On the elastic constant C12, transverse speed of sound, Young's modulus and elastic constant C44 of crystals of space group F-43m

Calculations with MACE-MPA-0 in MACE provide the elastic constant C12, transverse speed of sound, Young's modulus and elastic constant C44 of 7 crystals of space group F-43m, which are set out in the table below.

| crystal | C12 (GPa) | transverse speed of sound (km/s) | Young's modulus (GPa) | C44 (GPa) |
|---|---|---|---|---|
| CaLiZn2 | 30.03 | 1.373 | 20.76 | 5.14 |
| LiMgPdSn | 61.85 | 2.313 | 85.87 | 56.63 |
| Si8Ge7C | 51.28 | 3.093 | 92.78 | 47.36 |
| YTaW4 | 181.80 | 2.192 | 193.71 | 79.63 |
| BaSnSO6 | 70.08 | 3.986 | 210.83 | 97.24 |
| TiTaRuW | 218.08 | 2.407 | 213.40 | 76.79 |
| BaSrTiSnO6 | 89.26 | 3.938 | 233.04 | 95.32 |

Within this set, BaSrTiSnO6 has the highest Young's modulus, at 233.04 GPa, whereas CaLiZn2 has the lowest Young's modulus, at 20.76 GPa. As a rough tendency, rather than a strict rule, the Young's modulus is higher for those crystals whose elastic constant C44 is higher. The comparison between LiMgPdSn and Si8Ge7C does not fit this picture. The elastic constant C44 of LiMgPdSn is 56.63 GPa, higher than the 47.36 GPa of Si8Ge7C, but the Young's modulus of LiMgPdSn is lower, at 85.87 GPa compared with 92.78 GPa.